Values: maximum gap near the Fermi level and maximum atomic spin moment of 10 point defects in crystals that contain aluminium, obtained from r2SCAN calculations run in the unnamed plane-wave code. The geometries come from an earlier relaxation with PBEsol.

| crystal | crystal structure | defect | max. gap near the Fermi level (eV) | max. spin moment of an atom (μB) |
|---|---|---|---|---|
| AlGaCu2O4 | C2/m | Cd-doped, +2.4% biaxial strain in the (10-10) plane, cell of 32 atoms | 1.16 | 0.1 |
| Al3GaO6 | Cm | Pb-doped, cell of 30 atoms | 2.18 | 0.2 |
| AlGa2InO6 | Cm | Cd-doped, cell of 30 atoms | 2.52 | 0.2 |
| LaAlO3 | R-3c | Al vacancy, cell of 39 atoms | 4.45 | 0.2 |
| K2NaAlF6 | Fm-3m | Zn-doped, cell of 40 atoms | 7.25 | 0.3 |
| Ti2AlCuO6 | R3 | Cu vacancy, cell of 39 atoms | 1.24 | 0.3 |
| LiAl5O8 | Pmna | Al vacancy (site 3 of 3), cell of 27 atoms | 4.63 | 0.4 |
| Al2GaN3 | Cmc2_1 | Al vacancy (site 1 of 2), cell of 47 atoms | 2.49 | 0.5 |
| TaAlO4 | C2/m | N-doped, cell of 36 atoms | 2.64 | 0.6 |
| TaVAl2O8 | Cm | O vacancy (site 5 of 8), cell of 35 atoms | 1.86 | 0.7 |

The largest maximum gap near the Fermi level belongs to Zn-doped K2NaAlF6 (7.25 eV), the smallest to Cd-doped AlGaCu2O4 (1.16 eV). These data show no clear trend of maximum atomic spin moment with maximum gap near the Fermi level. Similar in maximum gap near the Fermi level, at 2.52 eV and 2.49 eV, Cd-doped AlGa2InO6 and the Al vacancy in Al2GaN3 differ clearly in maximum atomic spin moment, at 0.2 μB and 0.5 μB.